For 8 crystals that contain cadmium, the formation energy, volume per atom and density were calculated with MACE-MPA-0+D3(BJ) using MACE 0.3.16, and the results are given in the table.

| crystal | structure | formation energy (eV/atom) | volume per atom (Å³) | density (g/cm³) |
|---|---|---|---|---|
| Cd2TeSe | R3m | -0.4527 | 31.90 | 5.614 |
| MgZnCd2Te4 | P3m1 | -0.4619 | 33.04 | 5.183 |
| Zn2CdS3 | Cmc2_1 | -0.8047 | 21.23 | 4.424 |
| CdSnO2 | P4/nmm | -1.1869 | 15.98 | 6.837 |
| CdSnO2 | Imma | -1.1962 | 17.14 | 6.374 |
| ZnCdO2 | Cm | -1.3462 | 14.16 | 6.149 |
| Zn2In2CdO6 | R3m | -1.5379 | 13.78 | 6.231 |
| GaInCdO4 | Imma | -1.7450 | 12.87 | 6.655 |

The density is highest for CdSnO2 (P4/nmm) (6.837 g/cm³) and lowest for Zn2CdS3 (4.424 g/cm³). Across the table, a higher density mostly coincides with a smaller volume per atom. Counter to the trend, CdSnO2 (P4/nmm) shows a volume per atom of 15.98 Å³, which is larger than the 13.78 Å³ found for Zn2In2CdO6, even though CdSnO2 (P4/nmm) has the higher density (6.837 g/cm³ against 6.231 g/cm³). For CdSnO2 (P4/nmm), a larger volume per atom is found than for Zn2In2CdO6, yet its density is higher. Its atoms are on average heavier, at 65.78 u against 51.71 u, and this accounts for the difference. For the remaining crystals the mean density is 5.074 g/cm³, whereas for the 5 crystals that contain oxygen it is 6.449 g/cm³.